Crystals of three elements: calculated band gaps

Using GPAW, I obtained the band gaps of 7 crystals of three elements at the HSE06@PBE level. These calculated values are listed in the table. I took the crystal structures from earlier relaxations performed with PBEsol. The mean atomic mass column requires no calculation, as it is determined by the formula of each crystal.

| crystal | structure | band gap (eV) | mean atomic mass (u) |
|---|---|---|---|
| NaLiCl2 | P4/mmm | 6.9 | 25.21 |
| BaPO3 | P2_1/c | 6.6 | 43.26 |
| K4NaCl5 | I4/m | 6.5 | 35.66 |
| Ge2CO6 | C2 | 5.7 | 28.14 |
| CsSrI3 | Cm | 4.6 | 120.25 |
| KAuF4 | I4/mcm | 4.6 | 52.01 |
| Hf3Sn3N8 | Imm2 | 2.2 | 71.69 |

I observe a general tendency for the band gap to be smaller in crystals whose mean atomic mass is higher, with some exceptions. An exception is BaPO3: its mean atomic mass of 43.26 u is higher than that of Ge2CO6 (28.14 u), but its band gap is larger, 6.6 eV compared with 5.7 eV. Of the crystals in the table, NaLiCl2 has the largest band gap, 6.9 eV, and Hf3Sn3N8 has the smallest, 2.2 eV.